## Overview of elastic constant C44, volume per atom and Poisson's ratio in crystals that contain oxygen

For this table we calculated the elastic constant C44, volume per atom and Poisson's ratio of 7 crystals that contain oxygen, using SevenNet-0+D3(BJ) as implemented in SevenNet 0.13.0. Mean atomic masses are taken from the formulas and are not part of the calculated output.

| crystal | mean atomic mass (u) | C44 (GPa) | volume per atom (Å³) | Poisson's ratio |
|---|---|---|---|---|
| Rb2NiO2 (I4/mmm) | 52 | 6.7 | 22.5 | 0.3065 |
| LaY2ScO6 (R3) | 46 | 53.5 | 14.6 | 0.3338 |
| MgSc4ZnO8 (F-43m) | 28 | 74.3 | 12.0 | 0.3151 |
| Ga2CdO4 (spinel) | 45 | 78.2 | 11.7 | 0.3702 |
| ScGa2InO6 (R3) | 40 | 66.6 | 11.1 | 0.3366 |
| Zn4SiSnO8 (F-43m) | 38 | 58.7 | 10.9 | 0.3821 |
| LiTaO2 (P6_3/mmc) | 55 | 36.9 | 9.5 | 0.3638 |

Among the crystals in the table, Zn4SiSnO8 has the highest Poisson's ratio at 0.3821, and Rb2NiO2 has the lowest at 0.3065. As a rule of thumb for this set, the larger the volume per atom, the lower the Poisson's ratio, with some exceptions. The trend does not hold for LaY2ScO6 and MgSc4ZnO8. LaY2ScO6 has a larger volume per atom than MgSc4ZnO8 (14.6 Å³ and 12.0 Å³). Its Poisson's ratio of 0.3338 is still higher than the 0.3151 of MgSc4ZnO8. The mean Poisson's ratio is 0.3285 for the 3 crystals that contain scandium and 0.3557 for all the others.